Each row of the table is one of 8 sheets that contain oxygen. The columns give the mean nearest-neighbour distance and minimum direct gap. All entries were obtained with r2SCAN in VASP.

```
crystal                    form  mean nearest-neighbour distance (Å)  minimum direct gap (eV)
CdSnO2             single layer                               2.2018                      2.5
CdPb5O6            single layer                               2.2511                      2.6
Tl2O       parallel, Tl over Tl                               2.5397                      0.9
NbGaSe2O2          single layer                               2.0815                      1.4
SnPbO2             single layer                               2.2524                      3.0
ZnSnO2             single layer                               2.0201                      1.4
CrMoO6             single layer                               1.7020                      1.6
CdGe5O6            single layer                               1.9638                      1.5
```

The minimum direct gap ranges from 0.9 eV for Tl2O to 3.0 eV for SnPbO2. Sorting the crystals by mean nearest-neighbour distance does not put them in any clear order of minimum direct gap. Taken together, the 3 crystals that contain tin average 2.3 eV in minimum direct gap. The remaining crystals average 1.6 eV.